Point defects in crystals that contain silicon, calculated density of states near the Fermi level and maximum shift of a host atom

The following table contains calculated density of states near the Fermi level and maximum shift of a host atom for 10 point defects in crystals that contain silicon. The calculations used PBE as implemented in the unnamed plane-wave code.

```
crystal	crystal structure	defect	DOS within 0.4 eV of the Fermi level (states/eV per atom)	max. shift of a host atom (Å)
Ni3IrSi2Ge2	I4mm	Si-on-Ge antisite (6-fold site), cell of 32 atoms	0.24	0.094
Si4Ge3Sn	P3m1	Si vacancy (next to 1 Ge and 3 Sn), cell of 31 atoms	0.17	0.276
NbReSi	P-62m	Si vacancy (6-fold site), cell of 26 atoms	0.41	0.109
TiSi2	Fddd	Si-on-Ti antisite, −3% biaxial strain in the (010) plane, cell of 36 atoms	0.38	0.107
NiPtSi	P3m1	Ni vacancy (13-fold site), cell of 23 atoms	0.37	0.057
Co3NiSi8	Pmmm	Co vacancy (site 2 of 2), cell of 23 atoms	0.26	0.115
Co2NiSi6	I4/mmm	Si-on-Co antisite, cell of 45 atoms	0.23	0.156
Ti3Ta3Si2C4	P3m1	Si interstitial, cell of 49 atoms	0.40	0.835
PtSi	Pnma	N interstitial, cell of 33 atoms	0.22	0.643
ScZnSi	P-6m2	Zn interstitial, cell of 37 atoms	0.44	0.712
```

The maximum shift of a host atom is largest for the Si interstitial in Ti3Ta3Si2C4, at 0.835 Å, and smallest for the Ni vacancy in NiPtSi, at 0.057 Å. The density of states near the Fermi level does not vary in any consistent way with the maximum shift of a host atom among these crystals. The 4 crystals that contain nickel have a mean maximum shift of a host atom of 0.105 Å, the others a mean of 0.447 Å.